Mean nearest-neighbour distances of crystals that contain ruthenium

I ran PET-OMat-S calculations in UPET on 10 crystals that contain ruthenium to get their mean nearest-neighbour distances. The table gives the results. The mean atomic mass is not a result of the calculations. It follows directly from the formula.

\begin{tabular}{lrrr}
\hline
crystal & structure & mean nearest-neighbour distance (Å) & mean atomic mass (u) \\
\hline
Co6Ru & Cmcm & 2.3656 & 64.95 \\
Ta2RuRe & Heusler & 2.7624 & 162.29 \\
Ru2N & R-3m & 2.1342 & 72.05 \\
NiRu & C2/m & 2.5496 & 79.88 \\
Co3RhRu2 & P3m1 & 2.5440 & 80.31 \\
CoRu & Cmme & 2.4863 & 80.00 \\
NiIrRu2 & P2/m & 2.6514 & 113.26 \\
CoRu3 & P-6m2 & 2.5800 & 90.54 \\
TaRu & P4/mmm & 2.7574 & 141.01 \\
PdRu4Si & P-6m2 & 2.5030 & 89.80 \\
\hline
\end{tabular}

In this set the mean nearest-neighbour distance is smallest for Ru2N (2.1342 Å) and largest for Ta2RuRe (2.7624 Å). I see the mean atomic mass and the mean nearest-neighbour distance rising together in most cases: a crystal with a higher mean atomic mass usually has a larger mean nearest-neighbour distance. Compare PdRu4Si with NiRu: the first has the higher mean atomic mass (89.80 u against 79.88 u) and still the smaller mean nearest-neighbour distance (2.5030 Å against 2.5496 Å).